The table collects calculated net spin moments per atom for 20 crystals of two elements. The method was revPBE, and the program FLEUR. All structures had first been relaxed with PBE, and the calculations were then done on them. The column for mean atomic mass is included for comparison. It is fixed by the formula rather than obtained from the calculations.

| crystal | net moment per atom (μB) | mean atomic mass (u) |
|---|---|---|
| NdPt5 (P6/mmm) | 0.52 | 187 |
| Co2Ir (Immm) | 0.00 | 103 |
| MnSn2 (I4/mcm) | 0.76 | 97 |
| Ni3Pt (Cu3Au type) | 0.64 | 93 |
| Co3Ir (Pmm2) | 1.29 | 92 |
| MnTe (NiAs type) | 0.00 | 91 |
| MnSb (NiAs type) | 0.00 | 88 |
| CrSb (P6_3/mmc) | 1.53 | 87 |
| ZrV (CsCl type) | 1.14 | 71 |
| EuSi2 (I4_1/amd) | 2.28 | 69 |
| ZrMn2 (cubic Laves) | 0.51 | 67 |
| MnSe (I-4m2) | 0.00 | 67 |
| MnGe2 (I4/mcm) | 0.53 | 67 |
| FeAs (Pnma) | 0.00 | 65 |
| TiZn2 (P6_3/mmc) | 0.42 | 60 |
| Fe3Co (Cu3Au type) | 2.34 | 57 |
| ScCo2 (cubic Laves) | 0.61 | 54 |
| CoSi (CsCl type) | 0.32 | 44 |
| MnS (rock salt) | 2.28 | 43 |
| TiSi2 (fluorite) | 0.06 | 35 |

With a mean atomic mass of 88 u, MnSb is very close to CrSb, at 87 u. The net spin moment per atom is another matter: 0.00 μB for MnSb, 1.53 μB for CrSb. Ordering the crystals by mean atomic mass does not bring any evident order to their net spin moment per atom.